The table lists the density, maximum zone-centre phonon frequency without LO shift and formation energy of 7 crystals that contain chlorine, calculated with PET-MAD-S 1.6 in UPET.

<table>
<tr><th>crystal</th><th>structure</th><th>density (g/cm³)</th><th>max. phonon at Γ, no LO shift (cm⁻¹)</th><th>formation energy (eV/atom)</th></tr>
<tr><td>KPb2PCl2</td><td>P-6m2</td><td>5.309</td><td>237.19</td><td>-1.0898</td></tr>
<tr><td>Cs2Rb2BrCl3</td><td>P4mm</td><td>3.781</td><td>141.99</td><td>-2.1981</td></tr>
<tr><td>Na2LiBr2Cl</td><td>P3m1</td><td>2.994</td><td>298.98</td><td>-1.9378</td></tr>
<tr><td>Rb4HCl3</td><td>P4/mmm</td><td>2.683</td><td>553.24</td><td>-1.7304</td></tr>
<tr><td>SrLi4Se2Cl2</td><td>P4/mmm</td><td>2.644</td><td>471.63</td><td>-1.7651</td></tr>
<tr><td>K2ZnCl2F2</td><td>I4/mmm</td><td>2.582</td><td>487.34</td><td>-2.2870</td></tr>
<tr><td>LiAlPCl</td><td>P6_3mc</td><td>1.808</td><td>556.80</td><td>-0.3483</td></tr>
</table>

- Among these crystals, the density is highest for KPb2PCl2 and lowest for LiAlPCl, at 5.309 g/cm³ and 1.808 g/cm³ respectively.
- There is a tendency for the density to be lower where the maximum zone-centre phonon frequency without LO shift is higher.
- The trend does not hold everywhere. Compared with Cs2Rb2BrCl3, KPb2PCl2 has a higher maximum zone-centre phonon frequency without LO shift (237.19 cm⁻¹ against 141.99 cm⁻¹), but its density is higher (5.309 g/cm³ against 3.781 g/cm³).